# Calculated Poisson's ratio, mean nearest-neighbour distance, bulk modulus and formation energy for crystals of space group P-6m2

The table below lists the Poisson's ratio, mean nearest-neighbour distance, bulk modulus and formation energy of 8 crystals of space group P-6m2, all calculated with PET-OMat-S in UPET.

\begin{tabular}{lrrrr}
\hline
crystal & Poisson's ratio & mean nearest-neighbour distance (Å) & bulk modulus (GPa) & formation energy (eV/atom) \\
\hline
MgMn6Ga3As3 & 0.2486 & 2.55 & 120 & -0.1907 \\
ScZnSi & 0.2522 & 2.56 & 75 & -0.5069 \\
LiY2ZnIn2 & 0.2647 & 2.92 & 52 & -0.4076 \\
Ir9Mo & 0.3196 & 2.72 & 321 & -0.0075 \\
Co2GeP & 0.3348 & 2.33 & 167 & -0.3474 \\
InNi4Ge & 0.4045 & 2.44 & 158 & -0.1129 \\
Pb6TeSe5 & 0.4096 & 3.05 & 36 & -0.4575 \\
In2AgAuPd2 & 0.4387 & 2.76 & 102 & -0.2636 \\
\hline
\end{tabular}

No crystal here exceeds Ir9Mo in formation energy, which reaches -0.0075 eV/atom, and none falls below ScZnSi, at -0.5069 eV/atom. Crystals with a higher bulk modulus tend to have a higher formation energy as well. One exception is Co2GeP. Its bulk modulus of 167 GPa is higher than the 120 GPa of MgMn6Ga3As3, but its formation energy, at -0.3474 eV/atom, is lower than that of MgMn6Ga3As3, at -0.1907 eV/atom. These results say nothing about whether each crystal can be made in practice, and some of the crystals exist only as calculated structures.